The values in this table were calculated, not taken from elsewhere: work function, density of states near the Fermi level and surface energy for 8 films that contain nitrogen, from PBEsol runs in the unnamed plane-wave code.

| crystal | crystal structure | film | work function (eV) | DOS within 0.2 eV of the Fermi level (states/eV per atom) | surface energy (J/m²) |
|---|---|---|---|---|---|
| TiW2CN2(11-20) | P-6m2 | 5.7 Å | 4.4 | 0.69 | 3.6 |
| Zr3Hf2N5(100) | C2/m | 18.5 Å | 4.0 | 0.35 | 2.9 |
| Ta2N(10-11) | P-31m | 10.0 Å | 3.7 | 0.63 | 3.2 |
| TaMoCN(11-20) | P-6m2 | 9.0 Å | 3.6 | 0.51 | 1.4 |
| Ti3NbCN3(11-20) | R3m | 6.0 Å | 3.6 | 0.48 | 3.1 |
| ZrV2CN2(11-20) | P3m1 | 7.6 Å | 3.5 | 0.52 | 2.4 |
| Zr2CN(110) | P4/mmm | 6.9 Å | 3.0 | 0.27 | 1.7 |
| BaN2(010) | C2/c | 4.4 Å | 1.8 | 0.55 | 0.7 |

- The smallest work function belonged to BaN2(010) (1.8 eV) and the largest work function to TiW2CN2(11-20) (4.4 eV).
- Crystals with a larger work function mostly had a higher surface energy as well.
- One exception was TaMoCN(11-20): its work function was larger than that of ZrV2CN2(11-20) (3.6 eV against 3.5 eV), yet its surface energy was lower (1.4 J/m² against 2.4 J/m²).